### Computed Fermi velocity and density of states near the Fermi level for crystals that contain tungsten

We calculated the Fermi velocity and density of states near the Fermi level of 18 crystals that contain tungsten with r2SCAN in Quantum ESPRESSO 7.5, and the results are listed below. The structures used here come from an earlier relaxation with PBEsol. We did not calculate the mean atomic mass. It is simply worked out from the chemical formula.

```
crystal           mean atomic mass (u)  mean Fermi velocity (×10⁵ m/s)  DOS within 0.2 eV of the Fermi level (states/eV per atom)
Co2W (I4/mmm)                    100.6                           2.764                                                       0.73
Ti2W (I4/mmm)                     93.2                           2.835                                                       1.58
NiW (P4/mmm)                     121.3                           4.032                                                       0.89
TiW (Cmmm)                       115.9                           4.247                                                       1.28
TaRu2W (Pmmm)                    141.7                           4.358                                                       1.04
WN (zinc blende)                  98.9                           4.684                                                       0.93
CoIrRuW (Pmmm)                   134.0                           4.996                                                       0.48
WMo3 (P4/mmm)                    117.9                           5.014                                                       0.48
VWN2 (P-3m1)                      65.7                           5.109                                                       0.47
Ta2W (I4/mmm)                    181.9                           5.447                                                       0.90
WN (C2/m)                         98.9                           5.766                                                       0.20
AgW (Cmmm)                       145.9                           5.982                                                       0.66
WN (WC type)                      98.9                           7.199                                                       0.50
Re2W (Fmmm)                      185.4                           7.461                                                       0.80
WMo2 (I4/mmm)                    125.2                           7.657                                                       0.51
TaW3 (Fm-3m)                     183.1                           7.868                                                       0.38
TaW2 (I4/mmm)                    182.9                           8.102                                                       0.37
NbW3 (P4/mmm)                    161.1                           8.106                                                       0.37
```

On the whole, crystals with a higher Fermi velocity have a lower density of states near the Fermi level, though not every pair follows this. Not all crystals follow this pattern. The Fermi velocity is higher for Re2W (7.461 ×10⁵ m/s) than for CoIrRuW (4.996 ×10⁵ m/s), whereas the density of states near the Fermi level of Re2W (0.80 states/eV per atom) is higher than that of CoIrRuW (0.48 states/eV per atom). Looking down the Fermi velocity column, the largest value belongs to NbW3 (8.106 ×10⁵ m/s) and the smallest to Co2W (2.764 ×10⁵ m/s).